### Longitudinal speed of sound, density, transverse speed of sound and volume per atom across crystals of space group P3m1

This brief covers 15 crystals of space group P3m1. For each, it gives longitudinal speed of sound, density, transverse speed of sound and volume per atom. The values come from PBEsol calculations run in the unnamed plane-wave code.

```
crystal      longitudinal speed of sound (km/s)  density (g/cm³)  transverse speed of sound (km/s)  volume per atom (Å³)
ZrHf2WN4                                   6.08            12.89                              3.29                 11.08
HfAl2W3C2                                  5.49            12.22                              3.19                 13.72
TiMoGe                                     5.04             7.43                              1.83                 16.13
Ga2InBi2P                                  3.25             6.60                              1.67                 29.47
Zn3HgTe2Se2                                3.52             6.31                              1.79                 26.63
AlGa2In3N6                                 6.36             6.22                              3.37                 13.23
Cd4Hg2SeS5                                 3.71             5.93                              1.68                 25.46
In6Sb3As2P                                 3.81             5.54                              2.06                 30.84
GaBAs2                                     5.66             5.36                              3.34                 17.86
AlGa2In3As6                                4.42             5.23                              2.43                 25.42
Ti2AlCu                                    6.08             5.12                              3.22                 15.11
Mg2ZnCdTe4                                 3.49             4.75                              1.68                 32.19
Si2Ge3Sn                                   5.21             4.61                              3.06                 23.55
AlGa2In3P6                                 5.43             4.24                              3.00                 22.75
Al6SbAs5                                   5.55             3.82                              3.12                 23.83
```

The highest transverse speed of sound belongs to AlGa2In3N6, at 3.37 km/s. The lowest belongs to Ga2InBi2P, at 1.67 km/s. The longitudinal speed of sound and the transverse speed of sound tend to rise together. Crystals with a higher longitudinal speed of sound mostly have a higher transverse speed of sound. Not every pair fits. For Ti2AlCu, the longitudinal speed of sound is 6.08 km/s, higher than the 5.66 km/s of GaBAs2. Its transverse speed of sound of 3.22 km/s is lower than the 3.34 km/s of GaBAs2. One element steps down its group in the series AlGa2In3N6 3.37 km/s, AlGa2In3P6 3.00 km/s, AlGa2In3As6 2.43 km/s. Each step lowers the transverse speed of sound. Split the table by whether the crystals contain aluminium. The 6 that do average 3.06 km/s in transverse speed of sound. The rest average 2.27 km/s.